The table lists density, bulk modulus and shear modulus for 17 crystals that contain sodium, calculated with MACE-MPA-0 in MACE.

| crystal | density (g/cm³) | bulk modulus (GPa) | shear modulus (GPa) |
|---|---|---|---|
| Na2BiSbSe4 (Imma) | 5.326 | 35 | 18.92 |
| K2NaCrF6 (Fm-3m) | 2.902 | 40 | 25.70 |
| Na6CuAgO4 (R-3) | 3.268 | 41 | 11.14 |
| Na2ClF (P4/mmm) | 2.178 | 27 | 17.08 |
| Na12I2BrClO4 (I4/mmm) | 2.819 | 31 | 23.57 |
| Na3P (ReO3 type) | 1.012 | 14 | 7.83 |
| NaSbO3 (cubic perovskite) | 5.134 | 149 | 99.62 |
| Cs2NaCrF6 (Fm-3m) | 4.275 | 35 | 18.86 |
| NaLaHf2O6 (P4/mmm) | 7.378 | 173 | 79.46 |
| BaNa3Sr2P3 (Amm2) | 3.292 | 40 | 25.79 |
| NaAgGeO3 (Pmm2) | 4.662 | 56 | 21.92 |
| NaLi7B4O10 (P1) | 2.103 | 50 | 26.45 |
| NaAl2Ag3B2S8 (C2) | 3.652 | 67 | 22.14 |
| CsKNa2Au4 (Pmmm) | 7.164 | 18 | 9.04 |
| NaBi2 (cubic Laves) | 7.154 | 31 | 7.14 |
| NaTaO3 (R3c) | 6.829 | 126 | 72.29 |
| Na2GeS3 (Cmc2_1) | 2.317 | 28 | 11.36 |

- The highest bulk modulus in the table belongs to NaLaHf2O6 (173 GPa), the lowest to Na3P (14 GPa).
- Where the shear modulus is higher, the bulk modulus is usually higher too.
- Compared with Na6CuAgO4, Na12I2BrClO4 has a higher shear modulus (23.57 GPa against 11.14 GPa) but a lower bulk modulus (31 GPa against 41 GPa), contrary to the tendency.
- Likewise, BaNa3Sr2P3 has a higher shear modulus than NaAgGeO3 (25.79 GPa against 21.92 GPa) and yet a bulk modulus that is lower (40 GPa against 56 GPa).
- Separating the 7 crystals that contain oxygen from the others gives mean bulk moduli of 89 GPa and 34 GPa, respectively.